**Crystals of three elements, calculated maximum zone-centre phonon frequency without LO shift, mean nearest-neighbour distance and minimum optical phonon frequency**

The table lists maximum zone-centre phonon frequency without LO shift, mean nearest-neighbour distance and minimum optical phonon frequency for 17 crystals of three elements, calculated with PBEsol in VASP.

| crystal | max. phonon at Γ, no LO shift (cm⁻¹) | mean nearest-neighbour distance (Å) | min. optical phonon at Γ (cm⁻¹) |
|---|---|---|---|
| CaPb2Sb2 (P-3m1) | 119.29 | 3.1862 | 36.7 |
| LaTlSe2 (R-3m) | 153.25 | 3.0662 | 43.8 |
| LiScTe4 (P2_1/c) | 289.37 | 2.8182 | 28.6 |
| Ti2TaMo3 (P4/mmm) | 260.80 | 2.7255 | 48.0 |
| LaAlGe (I4_1md) | 358.07 | 2.7254 | 72.5 |
| Mg3Cd3As4 (P-42m) | 307.22 | 2.6851 | -51.2 |
| MgNi2Sn (Heusler) | 289.94 | 2.6387 | 131.8 |
| BaBe2As2 (I4/mmm) | 510.11 | 2.5284 | 85.2 |
| Sr3NiO4 (Pm-3m) | 348.72 | 2.4800 | -296.2 |
| MnRuGe (P6_3/mmc) | 276.08 | 2.4794 | -88.8 |
| NiRuGe (P4/nmm) | 285.26 | 2.3967 | 93.1 |
| GaBAs2 (R3m) | 638.64 | 2.1742 | 81.4 |
| V2W3C5 (P-6m2) | 744.96 | 2.1456 | 79.1 |
| MnZnO3 (I4/mcm) | 919.05 | 1.9034 | -254.0 |
| CdSiO3 (R32) | 823.19 | 1.8955 | 25.6 |
| SiGeO4 (P-42_1m) | 873.06 | 1.7980 | 185.5 |
| AlAsO4 (I-4) | 949.17 | 1.7061 | 135.2 |

In most cases a crystal with a larger mean nearest-neighbour distance has a lower maximum zone-centre phonon frequency without LO shift. Compared with MnRuGe, LaAlGe has the larger mean nearest-neighbour distance (2.7254 Å against 2.4794 Å), yet its maximum zone-centre phonon frequency without LO shift of 358.07 cm⁻¹ is higher than the 276.08 cm⁻¹ of MnRuGe.

Negative frequencies in this table denote imaginary frequencies. They indicate that the structure is not stable in this form.